**Table of degree of spin polarisation near the Fermi level and maximum atomic spin moment for crystals that contain copper**

Calculations with PBEsol in CP2K gave the degree of spin polarisation near the Fermi level and maximum atomic spin moment of 11 crystals that contain copper, which are collected in this table. Unlike the other columns, the mean atomic mass followed directly from the chemical formula.

```
crystal     structure  mean atomic mass (u)  degree of spin polarisation (%)  max. spin moment of an atom (μB)
Al2CuPtRu2      P-4m2                  85.8                            19.86                              0.59
CsCuBrCl2        Cmcm                  69.5                            99.44                              0.52
Co3Cu2Ru         Pmmm                  67.5                            47.21                              1.77
CoCu          WC type                  61.2                            65.86                              1.74
CoCu        CsCl type                  61.2                            60.48                              1.50
NiCu             R-3m                  61.1                            33.65                              0.22
MnCu2            Immm                  60.7                            17.45                              3.75
Ni2Cu          I4/mmm                  60.3                            65.74                              0.54
VCuBr2F          P2/m                  58.7                            99.82                              3.07
VCu2BrN2        P-6m2                  47.7                            11.47                              0.73
TiCuPbH6        F-43m                  36.1                            69.74                              0.73
```

No clear relation between the degree of spin polarisation near the Fermi level and the mean atomic mass was seen in this table. Of the crystals in the table, VCuBr2F had the highest degree of spin polarisation near the Fermi level, at 99.82 %, and VCu2BrN2 the lowest, at 11.47 %.